# Crystals of space group Fmmm that contain molybdenum, calculated density and mean nearest-neighbour distance

Calculated values of density and mean nearest-neighbour distance are given below for 15 crystals of space group Fmmm that contain molybdenum. All calculations used PBE and were run in VASP.

```
crystal    density (g/cm³)  mean nearest-neighbour distance (Å)
VMo2Si6              5.678                                2.589
W3Mo2Si10            8.311                                2.607
TiMo4                9.039                                2.721
VMo4                 9.418                                2.672
NbMo4                9.774                                2.732
AgMo4               10.104                                2.718
TaMo4               11.552                                2.731
WMo4                11.869                                2.738
TaMo2               12.488                                2.727
WMo2                13.047                                2.742
NbW2Mo2             13.264                                2.741
W3Mo4               13.893                                2.741
Ta2Mo               14.578                                2.739
W2Mo                15.988                                2.745
W4Mo                17.152                                2.752
```

The largest mean nearest-neighbour distance belongs to W4Mo (2.752 Å) and the smallest to VMo2Si6 (2.589 Å). A higher density tends to go with a larger mean nearest-neighbour distance, although not in every case. Compare Ta2Mo with WMo2: density 14.578 g/cm³ against 13.047 g/cm³, mean nearest-neighbour distance 2.739 Å against 2.742 Å. Here the higher density comes with a smaller mean nearest-neighbour distance, contrary to the tendency. TaMo2 and NbMo4 should be flagged as well. In spite of the higher density of TaMo2 (12.488 g/cm³, compared with 9.774 g/cm³ for NbMo4), the mean nearest-neighbour distance of TaMo2 is smaller, at 2.727 Å against 2.732 Å. The series VMo4 2.672 Å, NbMo4 2.732 Å, TaMo4 2.731 Å moves one element down its group, and the mean nearest-neighbour distance changes direction along the way.